### Calculated maximum atomic spin moments of crystals that contain manganese

We calculated the maximum atomic spin moments of 10 crystals that contain manganese with revPBE, using GPAW 26.7.0, and the results are listed below. Before running these calculations, we relaxed all structures with PBEsol. The mean atomic mass does not come out of the calculations but follows from the chemical formula.

| crystal | mean atomic mass (u) | max. spin moment of an atom (μB) |
|---|---|---|
| Mn2HgTe2Se (P3m1) | 107.44 | 4.29 |
| MnZnSe2 (P3m1) | 69.56 | 4.21 |
| MnIn2SnTe4 (I-42m) | 114.21 | 4.04 |
| Mg2Mn3AlSe8 (R-3m) | 62.30 | 3.68 |
| MnInCu2 (Heusler) | 74.21 | 3.50 |
| MnInNiCu (P4/nmm) | 73.00 | 3.44 |
| MnInNi2 (Heusler) | 71.79 | 3.41 |
| MnFe3N (Pm-3m) | 47.30 | 3.40 |
| Ba3Mn2O8 (R-3m) | 49.99 | 1.58 |
| MnAl4Co2Ni (Cmmm) | 42.43 | 1.36 |

The maximum atomic spin moment ranges from 1.36 μB for MnAl4Co2Ni up to 4.29 μB for Mn2HgTe2Se. If you compare pairs of crystals, the one with the higher mean atomic mass mostly also has the larger maximum atomic spin moment. An example that breaks the pattern: MnInCu2 (mean atomic mass 74.21 u, maximum atomic spin moment 3.50 μB) and MnZnSe2 (mean atomic mass 69.56 u, maximum atomic spin moment 4.21 μB). Although the mean atomic mass of MnInCu2 is higher, its maximum atomic spin moment is smaller.